Crystals that contain indium: mean nearest-neighbour distance and density

This table gives 12 crystals that contain indium with their mean nearest-neighbour distance and density, calculated in SevenNet with SevenNet-l3i5+D3(BJ). Mean atomic mass is not a calculated result. It follows from the formula.

```
crystal,structure,mean nearest-neighbour distance (Å),density (g/cm³),mean atomic mass (u)
Al2GaInN4,Cm,1.9277,5.139,36.8
InAlN2,Pmn2_1,1.9559,5.487,42.5
AlGaIn4N6,P3,2.0102,6.315,53.3
ScGaInN3,Pm,2.0289,5.438,45.3
ScAl2InN4,P2/m,2.0987,5.574,33.7
Sc2InN3,I4/mmm,2.2195,5.821,41.1
In5SbP2N2,R3m,2.3501,5.810,78.6
AlGa2InS6,R3,2.3952,4.157,47.4
GaInP2,P-4m2,2.4188,4.509,61.6
InS,P-6m2,2.5283,4.564,73.4
InSe,P-6m2,2.6593,5.404,96.9
In2SbAs,P-4m2,2.7250,5.578,106.6
```

Of all entries, In2SbAs has the largest mean nearest-neighbour distance, 2.7250 Å, and Al2GaInN4 the smallest mean nearest-neighbour distance, 1.9277 Å. A larger mean nearest-neighbour distance generally goes with a higher mean atomic mass here, though not in every case. One exception: the mean nearest-neighbour distance of ScAl2InN4 is larger than that of InAlN2, 2.0987 Å against 1.9559 Å, yet its mean atomic mass, 33.7 u, is lower than 42.5 u. Sc2InN3 and AlGaIn4N6 give another counterexample. The mean nearest-neighbour distance of Sc2InN3, 2.2195 Å, is larger than the 2.0102 Å of AlGaIn4N6, while the mean atomic mass of Sc2InN3, 41.1 u, is lower than the 53.3 u of AlGaIn4N6.